Calculated volume per atom, density and formation energy of crystals of space group C2/m

This table gives volume per atom, density and formation energy for 7 crystals of space group C2/m. Calculations done in VASP 6.6.1 at the rev-vdW-DF2 level.

```
crystal      volume per atom (Å³)  density (g/cm³)  formation energy (eV/atom)
Si6GeSnO16                    8.7              4.9                     -2.5349
FePO3                        11.3              4.0                     -1.5110
MoSnS4                       20.7              4.6                     -0.5457
CoCuTe3                      22.0              7.6                      0.0114
Hg2Si2Te3S3                  25.1              6.2                     -0.0615
Sb2TeSeS                     28.0              5.7                     -0.2670
Sn2TeSe                      29.3              6.3                     -0.3665
```

CoCuTe3 has the highest formation energy in the table, 0.0114 eV/atom. Si6GeSnO16 has the lowest, -2.5349 eV/atom. Where the formation energy is higher, the density is mostly higher as well.

Compare FePO3 and Si6GeSnO16. FePO3 has the higher formation energy, -1.5110 eV/atom against -2.5349 eV/atom. But its density is lower, 4.0 g/cm³ against 4.9 g/cm³. Average formation energy: -0.1709 eV/atom over the 4 crystals that contain tellurium, -1.5305 eV/atom over all others. Whether each of these crystals can be made is open. These calculations don't answer it, and some crystals exist only on paper.